Exercise: layer spacing, band gap and mean nearest-neighbour distance across sheets that contain molybdenum

The table below lists the calculated layer spacing, band gap and mean nearest-neighbour distance of 6 sheets that contain molybdenum, obtained with LDA in Quantum ESPRESSO 7.5.

```
crystal                           form  layer spacing (Å)  band gap (eV)  mean nearest-neighbour distance (Å)
MoTe2                         2 layers               6.87           0.82                               2.6995
MoTeSe      parallel, Se over a hollow               6.65           0.66                               2.5751
MoTeS                         3 layers               6.49           0.00                               2.4978
MoSe2    turned 180°, Se over a hollow               6.48           1.23                               2.5017
MoSeS                         2 layers               6.19           0.88                               2.4221
MoS2                          4 layers               6.03           0.86                               2.3793
```

At the top of the range stands MoTe2, with a layer spacing of 6.87 Å. At the bottom stands MoS2, with 6.03 Å. Next, set mean nearest-neighbour distance against layer spacing. On the whole, the crystals with a larger mean nearest-neighbour distance are those with a larger layer spacing.

MoSe2 runs against this trend. Its mean nearest-neighbour distance is larger than that of MoTeS (2.5017 Å against 2.4978 Å), yet its layer spacing is smaller (6.48 Å against 6.49 Å). Among the crystals, 3 contain tellurium. Their mean layer spacing is 6.67 Å, while that of the others is 6.23 Å.